Tabulated volume per atom and maximum zone-centre phonon frequency without LO shift of crystals of space group Pm-3m

The table below lists the volume per atom and maximum zone-centre phonon frequency without LO shift of 10 crystals of space group Pm-3m, as calculated with SevenNet-0 in SevenNet 0.13.0.

```
crystal   volume per atom (Å³)  max. phonon at Γ, no LO shift (cm⁻¹)
CoMo15                    15.6                                199.35
Ca3ZnS4                   21.9                                265.36
TiGa3N4                    9.8                                412.59
Mg3CuO4                    9.6                                461.46
ZnSn3Te4                  30.5                                 77.26
Ca3PN                     20.9                                363.73
CoNi3W8                   15.9                                248.43
Ba3GeO                    32.8                                202.81
Cr3GaP                    15.1                                663.74
Ge4Te3Se                  26.2                                 83.29
```

A tendency is apparent: where the maximum zone-centre phonon frequency without LO shift is higher, the volume per atom is usually smaller. One exception is Ca3ZnS4, compared with CoMo15. Although the maximum zone-centre phonon frequency without LO shift of Ca3ZnS4 is higher (265.36 cm⁻¹ against 199.35 cm⁻¹), its volume per atom (21.9 Å³) is larger than that of CoMo15 (15.6 Å³).